## Crystals with the cubic perovskite structure, calculated band gap, effective electron mass, lattice parameter a and density

I calculated the band gap, effective electron mass, lattice parameter a and density for 7 crystals with the cubic perovskite structure with MS2, using GPAW, and list the results below.

```json
[
  {"crystal": "CaHfO3", "band gap (eV)": 3.997, "electron mass (mₑ)": 0.5, "a (Å)": 4.086, "density (g/cm³)": 6.490},
  {"crystal": "BaTiO3", "band gap (eV)": 2.122, "electron mass (mₑ)": 0.6, "a (Å)": 4.000, "density (g/cm³)": 6.050},
  {"crystal": "TlPbI3", "band gap (eV)": 1.222, "electron mass (mₑ)": 0.2, "a (Å)": 6.236, "density (g/cm³)": 5.425},
  {"crystal": "PbZrO3", "band gap (eV)": 2.404, "electron mass (mₑ)": 0.3, "a (Å)": 4.145, "density (g/cm³)": 8.075},
  {"crystal": "BaZrO3", "band gap (eV)": 3.498, "electron mass (mₑ)": 0.5, "a (Å)": 4.198, "density (g/cm³)": 6.206},
  {"crystal": "HfPbO3", "band gap (eV)": 2.447, "electron mass (mₑ)": 0.3, "a (Å)": 4.125, "density (g/cm³)": 10.256},
  {"crystal": "KMgF3", "band gap (eV)": 7.758, "electron mass (mₑ)": 0.5, "a (Å)": 3.996, "density (g/cm³)": 3.134}
]
```

Where the lattice parameter a is larger, the effective electron mass tends to be smaller. The tendency does not hold for BaZrO3 and HfPbO3. Although BaZrO3 has the larger lattice parameter a, 4.198 Å compared with 4.125 Å, its effective electron mass of 0.5 mₑ is larger than the 0.3 mₑ of HfPbO3. The lattice parameter a ranges from 3.996 Å for KMgF3 to 6.236 Å for TlPbI3.